For 8 crystals that contain titanium, minimum direct gaps were calculated with r2SCAN, using GPAW 26.7.0. The results are tabulated below. The crystal structures used here had been relaxed with PBEsol. Mean atomic mass follows directly from composition and needs no calculation.

| crystal | structure | minimum direct gap (eV) | mean atomic mass (u) |
|---|---|---|---|
| TiAu4S4 | I-42m | 0.50 | 107.1 |
| ScTi2TlS6 | Pmm2 | 0.72 | 53.7 |
| Sr2TiPbO6 | P4mm | 1.90 | 52.6 |
| PbTiO3 | cubic perovskite | 1.91 | 60.6 |
| TiSiO4 | Cmcm | 2.21 | 23.3 |
| BaTiO3 | cubic perovskite | 2.32 | 46.6 |
| Ti2N2O | Cmc2_1 | 2.54 | 27.9 |
| TiO2 | P3_221 | 4.01 | 26.6 |

In most pairs of crystals, the one with the higher mean atomic mass has the smaller minimum direct gap. An exception: Ti2N2O has a higher mean atomic mass than TiSiO4 (27.9 u, 23.3 u), while its minimum direct gap of 2.54 eV is larger than the 2.21 eV of TiSiO4.